**Maximum gap near the Fermi level and defect formation energy of point defects in crystals that contain silicon**

For 15 point defects in crystals that contain silicon we calculated the maximum gap near the Fermi level and defect formation energy with LDA, using CP2K, and the results are collected in the table below.

```
crystal,crystal structure,defect,max. gap near the Fermi level (eV),defect formation energy (eV)
SiGe3,P6_3mc,"Si-on-Ge antisite (next to 1 Ge and 3 Si), cell of 32 atoms",0.291,-0.1
Si3Ge3N8,R-3m,"N vacancy (next to 3 Ge and 1 Si), cell of 27 atoms",1.213,4.3
Si3Sn,R3,"Si-on-Sn antisite (site 3 of 3), cell of 24 atoms",0.260,0.4
ZrSi2Ge2SnN8,Pm,"Zr-on-Si antisite (site 2 of 2), cell of 28 atoms",2.209,0.6
CaTiSiO5,C2/c,"Ti-on-Si antisite, cell of 32 atoms",3.163,-0.2
SiC,P6_3mc,"C-on-Si antisite (site 1 of 3), cell of 48 atoms",1.548,3.3
Si5GeN8,I-4,"Si vacancy (site 2 of 2), cell of 27 atoms",2.774,10.7
Si2C3,I-4m2,"C vacancy (site 4 of 4), cell of 49 atoms",0.784,3.4
SiO2,C2,"O vacancy (site 5 of 5), cell of 23 atoms",6.001,5.5
Si2Ge,P3m1,"Si-on-Ge antisite (site 2 of 4), cell of 36 atoms",0.457,0.0
Ge2SiN4,Pm,"Si vacancy (site 2 of 2), cell of 27 atoms",2.737,11.0
SiSe2,Ibam,"Se vacancy, cell of 47 atoms",1.340,1.5
La3AgSiS7,P6_3,"La interstitial, cell of 25 atoms",0.592,1.3
SiGe5N8,I-4,"Si-on-Ge antisite (site 1 of 2), cell of 28 atoms",2.793,-2.3
SiGe,Cm,"Si interstitial, cell of 37 atoms",0.309,3.7
```

The O vacancy in SiO2 stands out with the largest maximum gap near the Fermi level, 6.001 eV, whereas the smallest value, 0.260 eV, is found for the Si-on-Sn antisite in Si3Sn. The defect formation energy does not follow the maximum gap near the Fermi level in any evident way here. A similar maximum gap near the Fermi level, 2.774 eV for the Si vacancy in Si5GeN8 and 2.793 eV for the Si-on-Ge antisite in SiGe5N8, does not mean a similar defect formation energy here: the values are 10.7 eV and -2.3 eV. The defects here carry no charge, and their energies assume exchange of atoms with the pure elements.